The table below lists the outward shift of the neighbours, defect formation energy and maximum shift of a host atom of 14 point defects in crystals that contain silver. I calculate all values with SevenNet-l3i5 in SevenNet.

```
crystal,crystal structure,defect,mean outward shift of neighbours (Å),defect formation energy (eV),max. shift of a host atom (Å)
HfAg2WS6,R3,"Hf-on-Ag antisite (6-fold site), cell of 30 atoms",-0.13,-5.0,0.58
GaAgSn2O6,R3,"Ga-on-Ag antisite, cell of 40 atoms",-0.36,-1.6,0.36
Ag5Pb2O6,P-31m,"O vacancy, cell of 25 atoms",-0.18,1.4,0.35
AlAgO2,R-3m,"O vacancy, cell of 27 atoms",0.06,4.0,0.31
Li2Al3AgO6,C2/m,"O vacancy (site 3 of 3), cell of 35 atoms",-0.08,7.2,0.21
AgAuTe4,P2/c,"Ag vacancy, cell of 23 atoms",-0.05,0.3,0.20
InAgSe2,I-42d,"Ag vacancy, cell of 31 atoms",-0.16,0.7,0.17
AgO,P4_2/mmc,"O vacancy, cell of 31 atoms",-0.16,0.5,0.16
Ag2F,CdI2 type,"Ag vacancy, cell of 26 atoms",0.01,-0.5,0.15
AlAg,R-3m,"Ag-on-Al antisite, cell of 32 atoms",0.02,-0.3,0.13
Li3Ag,Fm-3m,"Li-on-Ag antisite, cell of 32 atoms",0.10,0.2,0.10
TiTaAl3Ag,Amm2,"Ti-on-Ta antisite, cell of 36 atoms",-0.01,-0.9,0.06
ZnGaAgSe3,Cm,"Zn-on-Ga antisite, cell of 36 atoms",0.01,0.3,0.06
Ag,fcc,"Ag vacancy, cell of 26 atoms",-0.03,0.8,0.03
```

I see no clear relation between the defect formation energy and the outward shift of the neighbours in this table. The crystals that contain aluminium (4 of them) have a mean defect formation energy of 2.5 eV, the others one of −0.3 eV. The defect formation energy ranges from −5.0 eV for the Hf-on-Ag antisite in HfAg2WS6 up to 7.2 eV for the O vacancy in Li2Al3AgO6.

The defects are neutral, and their energies refer to atoms exchanged with the pure elements.